This table covers 10 crystals of space group R3m. For each of them it gives the lattice parameter a and minimum optical phonon frequency. The values come from PBE+D3(BJ) calculations run in CP2K.

| crystal | a (Å) | min. optical phonon at Γ (cm⁻¹) |
|---|---|---|
| Cd2TeSe | 4.49 | 27 |
| AlGaIn2Sb4 | 4.50 | 28 |
| CdSnBiP | 4.44 | 35 |
| GaInTe2 | 4.21 | 38 |
| LiAlSe2 | 3.96 | 56 |
| GaBSbAs | 3.86 | 65 |
| Al4AsP3 | 3.90 | 69 |
| Al2SbP | 4.09 | 70 |
| AlBSbAs | 3.83 | 78 |
| AlBSbN | 3.41 | 85 |

In most pairs of crystals, the one with the larger lattice parameter a has the lower minimum optical phonon frequency. An exception appears with Al2SbP and GaBSbAs. With 4.09 Å, Al2SbP has the larger lattice parameter a, while GaBSbAs has 3.86 Å. The minimum optical phonon frequency of Al2SbP, 70 cm⁻¹, is higher than the 65 cm⁻¹ of GaBSbAs.